**Calculated density, Debye temperature and volume per atom for crystals that contain vanadium**

The values in the following table are density, Debye temperature and volume per atom for 12 crystals that contain vanadium, all computed with MACE-MPA-0 in MACE 0.3.16. Whether all of these crystals can be made is not something these calculations can tell. Some exist only on paper.

```
crystal             density (g/cm³)  elastic Debye temperature (K)  volume per atom (Å³)
VSi2 (P6_422)                   4.7                         797.10                  12.6
TiVO4 (P2_12_12_1)              4.1                         609.93                  11.0
VMnP2 (Pmn2_1)                  5.5                         556.04                  12.7
Ta3V2N5 (Amm2)                 11.7                         522.36                  10.1
V2CoNiSi8 (C2/m)                4.4                         507.47                  14.0
V2WMoO8 (P1)                    6.5                         503.62                  10.8
V2W (cubic Laves)              11.0                         413.70                  14.4
Ta5VN3 (Cm)                    14.0                         395.66                  13.1
V4Ni4Si3Pb (P-43m)              6.8                         383.75                  14.8
V4Pd5 (I4/mmm)                  9.3                         346.09                  14.5
VGa2 (P6_222)                   7.0                         336.89                  15.0
V2Cd2O7 (C2/m)                  4.4                         333.66                  15.0
```

Crystals with a higher Debye temperature tend to have a smaller volume per atom, though not in every case. The tendency does not hold for VSi2 and Ta3V2N5. Although VSi2 has the higher Debye temperature, 797.10 K compared with 522.36 K, its volume per atom of 12.6 Å³ is larger than the 10.1 Å³ of Ta3V2N5.